Calculated minimum optical phonon frequency and density for crystals of space group R32 that contain oxygen

Below are 12 crystals of space group R32 that contain oxygen with their minimum optical phonon frequency and density. Each value was calculated in MACE with MACE-MPA-0.

```
crystal,min. optical phonon at Γ (cm⁻¹),density (g/cm³)
AgP2HO6,-1158.14,5.3
SrNbAl2O6,-281.42,5.2
Sc2TiBiO6,-285.05,5.8
BaTiAl2O6,-340.57,4.9
SrLu2SnO6,-176.81,7.3
LuAl2BO6,-138.21,5.9
TiAl2BiO6,-244.56,6.5
NaLiTa2O6,-144.87,7.0
SrSc2ZrO6,-251.88,4.7
LaScAl2O6,-226.88,5.3
Sc2TiPbO6,-312.37,5.6
Ta2InCuO6,19.39,8.4
```

The density is highest for Ta2InCuO6 and lowest for SrSc2ZrO6. The values are 8.4 g/cm³ and 4.7 g/cm³. In most cases, the density is higher where the minimum optical phonon frequency is higher. This is a tendency, not a rule. The trend does not hold for SrSc2ZrO6 and AgP2HO6. Minimum optical phonon frequency: -251.88 cm⁻¹ for SrSc2ZrO6, -1158.14 cm⁻¹ for AgP2HO6. Density: 4.7 g/cm³ for SrSc2ZrO6, 5.3 g/cm³ for AgP2HO6. So SrSc2ZrO6 has the higher minimum optical phonon frequency, but its density is lower. LaScAl2O6 and Sc2TiBiO6 also break the trend. Minimum optical phonon frequency: -226.88 cm⁻¹ for LaScAl2O6, -285.05 cm⁻¹ for Sc2TiBiO6. Density: 5.3 g/cm³ for LaScAl2O6, 5.8 g/cm³ for Sc2TiBiO6. So LaScAl2O6 has the higher minimum optical phonon frequency but the lower density. 4 crystals in the table contain scandium. Their mean density is 5.3 g/cm³, against 6.3 g/cm³ for the rest.

Read negative phonon frequencies as imaginary ones. They mean that the structure is not stable in the form listed.